**Films with (110) faces: calculated electron affinity and minimum direct gap**

Calculated electron affinity and minimum direct gap are given below for 7 films with (110) faces. All values were obtained with r2SCAN using the unnamed code. Structural relaxation was carried out separately, with PBEsol, before these values were calculated.

```
crystal         crystal structure                    film  electron affinity (eV)  minimum direct gap (eV)
TiO2(110)                       –  10 Å, O at the surface                     6.0                     1.76
GaCuSe2(110)                I-42d                   5.9 Å                     4.7                     1.08
AlGaInAs3(110)             C222_1                   5.5 Å                     4.1                     0.56
Pb4TeSe2S(110)               P4mm                   9.2 Å                     3.7                     0.75
CdTe(110)             zinc blende                   9.2 Å                     3.6                     1.92
SiGe(110)                    C2/c         9.9 Å, H-capped                     3.3                     1.97
Ge3Sn(110)                   C2/m         4.0 Å, H-capped                     3.1                     2.49
```

On the whole, the minimum direct gap tends to be smaller where the electron affinity is larger. The tendency does not hold for TiO2(110) and AlGaInAs3(110). Although TiO2(110) has a larger electron affinity (6.0 eV, against 4.1 eV for AlGaInAs3(110)), its minimum direct gap of 1.76 eV is larger than the 0.56 eV of AlGaInAs3(110). TiO2(110) has the largest electron affinity in the table, at 6.0 eV, while Ge3Sn(110) has the smallest, at 3.1 eV.